## A computational survey of formation energy and volume per atom in crystals of space group Cmmm that contain silicon

Using PBE within VASP, we calculated the formation energy and volume per atom of 9 crystals of space group Cmmm that contain silicon. The results are collected in the table. Unlike the other columns, the mean atomic mass is determined by the formula alone and not by the calculations.

```
crystal        formation energy (eV/atom)  mean atomic mass (u)  volume per atom (Å³)
YIr2ReSi2                           −0.66                119.29                  16.6
HfNbSi2                             −0.38                 81.89                  16.7
Nd5Er2Mn8Si10                       −0.49                 71.04                  18.1
Nd2LuNi3Si6                         −0.57                 67.34                  17.1
ErCoSi3                             −0.65                 62.09                  16.1
TmMnSi3                             −0.42                 61.62                  16.7
Co3NiSi8                            −0.46                 38.35                  12.9
CoNi3Si8                            −0.40                 38.31                  13.2
Zr2NbSiO8                           −2.89                 35.95                  11.5
```

A larger volume per atom is, for the most part, accompanied by a higher mean atomic mass. A counterexample is given by Nd2LuNi3Si6 and YIr2ReSi2. With a volume per atom of 17.1 Å³, Nd2LuNi3Si6 exceeds YIr2ReSi2 (16.6 Å³) in this respect, but its mean atomic mass, 67.34 u, is lower than the 119.29 u found for YIr2ReSi2. Crystals that contain cobalt, 3 in number, show a mean volume per atom of 14.1 Å³, whereas the others show a mean of 16.1 Å³.

With PBE, calculated volumes generally exceed measured ones by a small margin, and the densities are accordingly somewhat low.